Screening results: net spin moments per atom for crystals of three elements

Using GPAW 26.7.0 with LDA+U, we computed the net spin moments per atom for a set of 11 crystals of three elements, listed in the table that follows. Structural relaxation was done in a separate step with PBEsol, ahead of these calculations. The column with the mean atomic mass needs no calculation, since it follows from the chemical formula.

```
crystal            net moment per atom (μB)  mean atomic mass (u)
Li2FeO3 (Cmc2_1)                       0.00                  19.6
MnNiF4 (Cmmm)                          0.50                  31.6
V2MoO6 (P4_2/mnm)                      0.26                  32.6
ZnNi2O4 (I4_1/a)                       0.29                  35.3
TiInF4 (P-43m)                         0.17                  39.8
MnInO3 (Cm)                            0.00                  43.6
BaMnO3 (R-3m)                          0.60                  48.1
TaVO4 (Cmmm)                           0.00                  49.3
VWO4 (Immm)                            0.00                  49.8
Cr3Fe2Se8 (R3m)                        0.65                  69.2
FeSbSe3 (R3c)                          0.00                  82.9
```

In this table, the net spin moment per atom and the mean atomic mass show no clear relation to each other.